Density of states near the Fermi level, distance to the site's neighbours and substitution energy of hafnium-doped crystals

The following table gives the density of states near the Fermi level, distance to the site's neighbours and substitution energy of 12 hafnium-doped crystals, as calculated with PBE in VASP.

| crystal | crystal structure | defect | DOS within 0.4 eV of the Fermi level (states/eV per atom) | mean distance to neighbours (Å) | substitution energy (eV) |
|---|---|---|---|---|---|
| ZrP2 | Pnma | Hf-doped, cell of 24 atoms | 0.168 | 2.723 | 0.18 |
| Ta2NbSi6 | C222 | Hf-doped, cell of 36 atoms | 0.305 | 2.741 | 0.19 |
| Ta2WMoN4 | P-6m2 | Hf-doped, cell of 32 atoms | 0.314 | 2.210 | -2.91 |
| Ta2NbC2 | R-3m | Hf-doped, cell of 35 atoms | 0.318 | 2.226 | -0.38 |
| ZrN | rock salt | Hf-doped, cell of 32 atoms | 0.322 | 2.256 | -0.04 |
| ZrNb3C4 | R-3m | Hf-doped, cell of 32 atoms | 0.335 | 2.281 | -0.89 |
| Ti3CN2 | P-3m1 | Hf-doped, cell of 24 atoms | 0.372 | 2.176 | 0.01 |
| KIn4 | I4/mmm | Hf-doped, cell of 25 atoms | 0.458 | 3.910 | 2.19 |
| ZrWC | P3m1 | Hf-doped, cell of 27 atoms | 0.542 | 2.272 | -0.20 |
| Ba3N | P6_3/mcm | Hf-doped, cell of 24 atoms | 0.967 | 1.976 | 0.01 |
| V | bcc | Hf-doped, cell of 32 atoms | 1.634 | 2.722 | 0.82 |
| Ti | fcc | Hf-doped, cell of 27 atoms | 1.692 | 2.947 | 0.21 |

In most cases, a higher substitution energy was accompanied by a larger distance to the site's neighbours. A comparison of Hf-doped Ti3CN2 and Hf-doped ZrNb3C4 gave a contrary result: Hf-doped Ti3CN2 had a higher substitution energy (0.01 eV, against -0.89 eV for Hf-doped ZrNb3C4), but its distance to the site's neighbours was smaller (2.176 Å, against 2.281 Å). For the rest of the table the mean distance to the site's neighbours was 2.728 Å, whereas for the 4 crystals that contain nitrogen it was 2.155 Å. The largest distance to the site's neighbours in the table was found for Hf-doped KIn4 (3.910 Å), the smallest for Hf-doped Ba3N (1.976 Å). The defect energies were calculated for neutral defects, with atoms exchanged against the pure elements.